**Crystals that contain strontium: volume per atom and maximum zone-centre phonon frequency without LO shift from calculation**

All values of volume per atom and maximum zone-centre phonon frequency without LO shift in this table come from SCAN calculations performed with VASP on 10 crystals that contain strontium.

```
crystal	structure	volume per atom (Å³)	max. phonon at Γ, no LO shift (cm⁻¹)
SrCd	CsCl type	32.3	76
SrTl	CsCl type	32.7	83
SrZrO3	cubic perovskite	14.2	585
SrZrAl2O6	P4/mmm	10.0	835
SrHg	CsCl type	30.5	95
SrO	rock salt	17.2	221
Sr2ZrPbO6	Fm-3m	14.7	823
SrSnO3	cubic perovskite	13.4	698
Sr4Sb2O	I4/mmm	30.6	310
SrTiO3	cubic perovskite	11.9	548
```

With 835 cm⁻¹, SrZrAl2O6 shows the highest maximum zone-centre phonon frequency without LO shift in the table, while the lowest maximum zone-centre phonon frequency without LO shift, 76 cm⁻¹, belongs to SrCd. Moving to entries with a larger volume per atom, one usually finds that the maximum zone-centre phonon frequency without LO shift is lower.

This does not hold for Sr2ZrPbO6 compared with SrTiO3. With a larger volume per atom, 14.7 Å³ versus 11.9 Å³, Sr2ZrPbO6 nonetheless has a higher maximum zone-centre phonon frequency without LO shift, 823 cm⁻¹ versus 548 cm⁻¹. Averaged over the 7 entries that contain oxygen, the maximum zone-centre phonon frequency without LO shift is 574 cm⁻¹, whereas the remaining crystals average 85 cm⁻¹.